Niobium-doped crystals that contain nitrogen and their substitution energy, distance to the site's neighbours and change in volume per atom

For each of 6 niobium-doped crystals that contain nitrogen, the substitution energy, distance to the site's neighbours and change in volume per atom were calculated using SevenNet-0 as implemented in SevenNet, and the results are collected in the following table.

| crystal | crystal structure | defect | substitution energy (eV) | mean distance to neighbours (Å) | change in volume (%) |
|---|---|---|---|---|---|
| VWN2 | Imm2 | Nb-doped, cell of 32 atoms | 0.6 | 2.210 | 1.57 |
| Hf2Ti2C3N | R-3m | Nb-doped, cell of 32 atoms | 0.4 | 2.235 | 0.55 |
| MoN | P6_3/mmc | Nb-doped, cell of 32 atoms | −0.9 | 2.211 | 0.37 |
| WN | P6_3/mmc | Nb-doped, cell of 32 atoms | −1.0 | 2.248 | 0.25 |
| Zr2Hf2N3 | R3m | Nb-doped, cell of 28 atoms | 1.6 | 2.259 | −0.35 |
| Zr2CN | R-3m | Nb-doped, cell of 28 atoms | 1.0 | 2.312 | −0.88 |

The distance to the site's neighbours and the change in volume per atom are inversely correlated in this set: a larger distance to the site's neighbours is mostly accompanied by a smaller change in volume per atom. The trend does not hold for Nb-doped Hf2Ti2C3N and Nb-doped MoN. The distance to the site's neighbours is larger for Nb-doped Hf2Ti2C3N (2.235 Å) than for Nb-doped MoN (2.211 Å), but the change in volume per atom of Nb-doped Hf2Ti2C3N, 0.55 %, is larger than the 0.37 % of Nb-doped MoN. Across the table, the distance to the site's neighbours is largest for Nb-doped Zr2CN (2.312 Å) and smallest for Nb-doped VWN2 (2.210 Å).

Defect energies are reported for neutral defects, with atoms exchanged with the pure elements.